Formation energy and lattice parameter c of crystals of space group Cmmm that contain gold

I calculated the formation energy and lattice parameter c of 10 crystals of space group Cmmm that contain gold with MACE-MPA-0, using MACE 0.3.16, and collected the results in the following table. The column with the mean atomic mass was added from the formulas and was not an output of the calculations.

| crystal | formation energy (eV/atom) | mean atomic mass (u) | c (Å) |
|---|---|---|---|
| AgAu3 | −0.0356 | 174.69 | 2.938 |
| CuAu3 | 0.0133 | 163.61 | 2.949 |
| Zr2InCoAu | −0.4928 | 110.63 | 3.395 |
| Zr2InNiAu | −0.5232 | 110.59 | 3.400 |
| Zr2InCuAu | −0.3682 | 111.56 | 3.443 |
| Mn3Zn2Au | 0.0055 | 82.09 | 3.690 |
| Fe9AuSn2 | 0.1235 | 78.08 | 3.805 |
| In3Ni2Au | −0.1761 | 109.80 | 4.473 |
| Na6CuAuO4 | −1.2079 | 38.54 | 4.602 |
| Na6AgAuO4 | −1.1552 | 42.23 | 4.613 |

I found that a larger lattice parameter c usually went together with a lower mean atomic mass. The trend was broken by Zr2InCuAu and Zr2InCoAu: although the lattice parameter c of Zr2InCuAu (3.443 Å) was larger than that of Zr2InCoAu (3.395 Å), its mean atomic mass (111.56 u) was higher than that of Zr2InCoAu (110.63 u). Na6AgAuO4 came out with the largest lattice parameter c, 4.613 Å, and AgAu3 with the smallest lattice parameter c, 2.938 Å. Whether each of these crystals can be made was not shown by these calculations, and a few of them exist only on paper.